**On the lattice parameter a and lattice parameter b of crystals of space group C222 that contain tungsten**

The following table gives the lattice parameter a and lattice parameter b of 9 crystals of space group C222 that contain tungsten. Every value in it was calculated with PET-OMat-S in UPET 0.3.1.

```
crystal   a (Å)  b (Å)
WMo2Si6   4.621  8.001
TaW2Ge6   4.940  8.508
Ta2WSi6   4.742  8.279
Cr2WSi6   4.507  7.777
TiVW2N2   5.951  8.064
NbW2Si6   4.713  8.115
TaW2Si6   4.722  8.116
W2MoSi6   4.618  8.002
Al4Ni2W3  4.724  8.180
```

Broadly, I see lattice parameter b and lattice parameter a rising and falling together here, in the sense that a larger lattice parameter b tends to come with a larger lattice parameter a. Not every pair fits. For Al4Ni2W3 and TiVW2N2 the lattice parameter b is 8.180 Å and 8.064 Å, the lattice parameter a 4.724 Å and 5.951 Å, so Al4Ni2W3 has the smaller lattice parameter a in spite of its larger lattice parameter b.

Among the 6 crystals that contain silicon, the lattice parameter a averages 4.654 Å. Among the others it averages 5.205 Å. The lattice parameter a ranges from 4.507 Å for Cr2WSi6 up to 5.951 Å for TiVW2N2.